Here are 14 films that contain tungsten with their mean nearest-neighbour distance and surface energy, calculated with PET-OMat-S using UPET 0.3.1.

```
crystal,crystal structure,film,mean nearest-neighbour distance (Å),surface energy (J/m²)
WMoSb2(11-20),P-6m2,3.6 Å,2.7720,1.3
Al2W(100),Cmmm,5.5 Å,2.6833,1.7
AlWAs(110),I4mm,11.6 Å,2.6240,1.5
TaW3Mo(010),Fmm2,4.5 Å,2.6044,2.8
VWSi2Ge2(010),Cmmm,16.1 Å,2.5815,1.6
W3Mo2(110),I4/mmm,4.4 Å,2.5801,2.9
CuW(100),P4/nmm,7.9 Å,2.5153,2.5
WP(100),I4_1md,4.8 Å,2.4122,2.3
CoWP(010),Pnma,5.6 Å,2.2791,2.3
VW2N3(010),Amm2,7.1 Å,2.0850,2.2
TiWCN(11-20),P3m1,7.3 Å,2.0751,2.9
WB(110),I4_1/amd,5.5 Å,2.0733,2.6
Hf3WO8(100),Cmmm,3.4 Å,2.0203,1.8
Rh2WO6(001),P4_2/mnm,18.0 Å,1.9567,1.4
```

With 2.0850 Å for VW2N3(010) and 2.0751 Å for TiWCN(11-20), the mean nearest-neighbour distance is close, but the surface energy comes out at 2.2 J/m² and 2.9 J/m² respectively. For these crystals, the surface energy does not follow the mean nearest-neighbour distance in any obvious way.